# Point defects in crystals that contain oxygen: maximum gap near the Fermi level and maximum atomic spin moment

I calculated the maximum gap near the Fermi level and maximum atomic spin moment of 8 point defects in crystals that contain oxygen with PBEsol, using Quantum ESPRESSO, and the values are collected in the table below.

\begin{tabular}{lrrrr}
\hline
crystal & crystal structure & defect & max. gap near the Fermi level (eV) & max. spin moment of an atom (μB) \\
\hline
NaLiY2O4 & P2\_1 & Na-on-Y antisite (site 2 of 2), cell of 32 atoms & 4.3 & 0.19 \\
AlGaO3 & R32 & 25\% Zn & 3.4 & 0.12 \\
Li6SbAsO8 & P2 & Li vacancy (site 4 of 6), cell of 31 atoms & 3.1 & 0.22 \\
Si2CO6 & C2 & 25\% Sb & 3.0 & 0.17 \\
TiO2 & C2 & N-doped, cell of 24 atoms & 2.2 & 0.56 \\
MgZnSi2O6 & R3 & F interstitial, cell of 41 atoms & 2.1 & 0.48 \\
Ga2O3 & C2/m & 25\% Hg & 1.0 & 0.42 \\
MgZnO2 & P-6m2 & Cu-doped, cell of 32 atoms & 0.5 & 0.62 \\
\hline
\end{tabular}

As far as I can see, maximum atomic spin moment tends to drop as maximum gap near the Fermi level rises in this set. I'd point out N-doped TiO2 and Ga2O3 with 25% Hg as a counterexample. N-doped TiO2 has a maximum gap near the Fermi level of 2.2 eV and Ga2O3 with 25% Hg one of 1.0 eV, while their maximum atomic spin moments are 0.56 μB and 0.42 μB, so the maximum atomic spin moment of N-doped TiO2 is larger. I get the largest maximum atomic spin moment for Cu-doped MgZnO2 (0.62 μB) and the smallest maximum atomic spin moment for AlGaO3 with 25% Zn (0.12 μB).